Here we compare 8 single layers. We calculate their ionisation energy, electron affinity and minimum direct gap with vdW-DF-cx, using VASP. All structures here are relaxed beforehand with PBE+D3(BJ).

| crystal | ionisation energy (eV) | electron affinity (eV) | minimum direct gap (eV) |
|---|---|---|---|
| In2Cd2O5 | 7.9 | 6.963 | 1.0 |
| HfTiN2Cl2 | 6.4 | 5.301 | 1.1 |
| Bi2Te3 | 5.5 | 4.427 | 1.3 |
| MoTe4Br | 5.2 | 4.210 | 1.0 |
| Cu2WS4 | 5.8 | 4.148 | 1.9 |
| AuBr | 5.4 | 3.596 | 1.8 |
| WSe2 | 5.2 | 3.581 | 1.7 |
| SnO | 5.5 | 2.525 | 3.0 |

Where the minimum direct gap is larger, the electron affinity tends to be smaller. Cu2WS4 and WSe2 break the tendency. The minimum direct gap is larger for Cu2WS4 (1.9 eV, against 1.7 eV), while the electron affinity is larger for Cu2WS4 (4.148 eV, against 3.581 eV).